The table below lists the density of states near the Fermi level and maximum shift of a host atom of 16 point defects in crystals that contain silver, all calculated with PBE in the unnamed code.

| crystal | crystal structure | defect | DOS within 0.4 eV of the Fermi level (states/eV per atom) | max. shift of a host atom (Å) |
|---|---|---|---|---|
| CaAg4Bi2 | R-3m | Bi interstitial, cell of 29 atoms | 0.25 | 1.996 |
| Ag3Sb | Pmmn | Ag interstitial, cell of 33 atoms | 0.26 | 1.209 |
| AgSe | zinc blende | Ag-on-Se antisite, cell of 32 atoms | 0.77 | 0.354 |
| AgO | P4_2/mmc | C interstitial, cell of 33 atoms | 0.43 | 1.416 |
| Mg2ZnAg | Heusler | Mg-on-Ag antisite, cell of 32 atoms | 0.30 | 0.091 |
| InAg6Sn | Pmm2 | In-on-Ag antisite (site 1 of 4), cell of 32 atoms | 0.33 | 0.041 |
| Ag | hcp | B interstitial, −0.75% biaxial strain in the (0001) plane, cell of 37 atoms | 0.28 | 0.112 |
| AlAg6Sn | Pmm2 | Ag vacancy (site 3 of 4), cell of 31 atoms | 0.31 | 0.130 |
| Ag2F | CdI2 type | F vacancy, cell of 26 atoms | 0.15 | 0.064 |
| Li2In2Ag | R3m | Li-on-Ag antisite, cell of 35 atoms | 0.23 | 0.200 |
| Ag2O | CdI2 type | O vacancy, cell of 26 atoms | 0.43 | 0.128 |
| CuAg11Sn4 | Fmm2 | Ag vacancy (site 4 of 5), cell of 31 atoms | 0.29 | 0.065 |
| TaAgS3 | Cmcm | S vacancy (10-fold site), cell of 29 atoms | 0.24 | 1.372 |
| BaAg2As2 | I4/mmm | Ba vacancy, cell of 24 atoms | 0.28 | 0.142 |
| Ti6AgAu | Fm-3m | Ag vacancy, cell of 31 atoms | 1.65 | 0.045 |
| Ga4FeAgSe8 | C2 | Fe interstitial, cell of 29 atoms | 0.30 | 0.203 |

The density of states near the Fermi level ranges from 0.15 states/eV per atom for the F vacancy in Ag2F up to 1.65 states/eV per atom for the Ag vacancy in Ti6AgAu. Knowing the maximum shift of a host atom of a crystal here tells us little about its density of states near the Fermi level.